Computed band gap, electron affinity and ionisation energy for sheets that contain hafnium

The table covers 10 sheets that contain hafnium. Each row gives the band gap, electron affinity and ionisation energy as calculated with HSE06@PBE in GPAW. The crystal structures were relaxed with r2SCAN+D3(BJ) beforehand, and these calculations use those geometries.

\begin{tabular}{lrrrr}
\hline
crystal & form & band gap (eV) & electron affinity (eV) & ionisation energy (eV) \\
\hline
Hf2SnS6 & 2 layers & 1.9 & 5.28 & 7.13 \\
HfS2 & 3 layers & 2.1 & 4.78 & 6.91 \\
Zr2HfSe6 & 4 layers & 1.3 & 4.75 & 6.01 \\
ZrHfSe2S2 & 2 layers & 1.5 & 4.75 & 6.29 \\
Hf3SeS5 & 2 layers & 2.0 & 4.73 & 6.71 \\
ZrHfSe4 & 2 layers & 1.3 & 4.71 & 6.00 \\
Hf4Se3S5 & single layer & 1.8 & 4.68 & 6.43 \\
ZrHf2Se5S & 2 layers & 1.4 & 4.67 & 6.09 \\
ZrHf2Te2S4 & 2 layers & 1.3 & 4.65 & 5.90 \\
ZrHf4Se10 & single layer & 1.4 & 4.59 & 5.99 \\
\hline
\end{tabular}

The extremes of the electron affinity are Hf2SnS6 at 5.28 eV and ZrHf4Se10 at 4.59 eV. There is a tendency for the electron affinity to be larger where the ionisation energy is higher. Compare Hf4Se3S5 with Zr2HfSe6: at 6.43 eV against 6.01 eV, the ionisation energy of Hf4Se3S5 is higher, while its electron affinity of 4.68 eV is smaller than the 4.75 eV of Zr2HfSe6. The 7 crystals that contain selenium have a mean electron affinity of 4.70 eV, against 4.90 eV for the rest.